Volumes per atom in crystals of space group P3m1

The volumes per atom of 16 crystals of space group P3m1 were calculated with PBEsol in SIESTA and are tabulated below. The mean atomic mass follows directly from the composition and is not a result of the calculations.

| crystal | volume per atom (Å³) | mean atomic mass (u) |
|---|---|---|
| Cd2TeSe | 31.34 | 108 |
| Cd3HgSe4 | 28.66 | 107 |
| GaIn3Sb2As2 | 30.50 | 101 |
| Zn3HgTe2S2 | 25.59 | 90 |
| HfMoPC | 13.48 | 79 |
| TaNbN2 | 12.85 | 75 |
| LaAgSO | 21.66 | 74 |
| K2NaNb3Se9 | 26.98 | 73 |
| MgZn5Te2S4 | 23.05 | 61 |
| TaNb2VN4 | 10.16 | 59 |
| Co2NiSiGe | 12.06 | 55 |
| InBAsN | 15.04 | 54 |
| MgGeSnS3 | 20.68 | 52 |
| Ti3Mo3Si2C4 | 11.73 | 45 |
| K2NaNb3S9 | 22.98 | 45 |
| K2NaNb3O9 | 12.71 | 35 |

Among these crystals the volume per atom is largest for Cd2TeSe (31.34 Å³) and smallest for TaNb2VN4 (10.16 Å³). A larger volume per atom tends to go with a higher mean atomic mass.

Although the volume per atom of K2NaNb3S9 is larger than that of TaNbN2 (22.98 Å³ against 12.85 Å³), its mean atomic mass is lower (45 u against 75 u). The volume per atom of TaNbN2 (12.85 Å³) is close to that of K2NaNb3O9 (12.71 Å³), while the mean atomic mass is 75 u and 35 u respectively. Averaged over the 3 crystals that contain selenium, the volume per atom is 28.99 Å³, compared with 17.88 Å³ for the rest.